**Films that contain phosphorus: mean nearest-neighbour distance and minimum direct gap**

This table gives 10 films that contain phosphorus and their mean nearest-neighbour distance and minimum direct gap. All values come from PBE calculations run in the unnamed plane-wave code.

```
crystal            crystal structure    film  mean nearest-neighbour distance (Å)  minimum direct gap (eV)
NaSnP(11-20)                  P6_3mc   3.9 Å                                2.606                    0.852
Ga6Sb2AsP3(100)                   C2  18.4 Å                                2.447                    0.670
Al6As5P(10-10)                  P31m   6.0 Å                                2.432                    1.351
BaCaGa4P4(11-20)               P-3m1   3.9 Å                                2.431                    0.811
Ga3As2P(100)                   I-4m2   8.0 Å                                2.417                    1.287
Ga5AsP4(11-20)                   R3m   5.9 Å                                2.374                    0.652
Ga5As2P3(11-20)                  R3m   4.0 Å                                2.340                    1.924
Al2Ga3AsP4(11-20)                R3m   3.9 Å                                2.320                    2.074
ZnGeP2(110)                    I-42d   5.8 Å                                2.317                    0.465
In2PN(11-20)                    P3m1   5.8 Å                                2.236                    0.632
```

No clear link between the mean nearest-neighbour distance and the minimum direct gap appears in these data. Among these crystals, the mean nearest-neighbour distance is largest for NaSnP(11-20) and smallest for In2PN(11-20). The values are 2.606 Å and 2.236 Å. With a mean nearest-neighbour distance of 2.320 Å, Al2Ga3AsP4(11-20) is close to ZnGeP2(110) at 2.317 Å. Yet the minimum direct gap of Al2Ga3AsP4(11-20) is 2.074 eV, against 0.465 eV for ZnGeP2(110).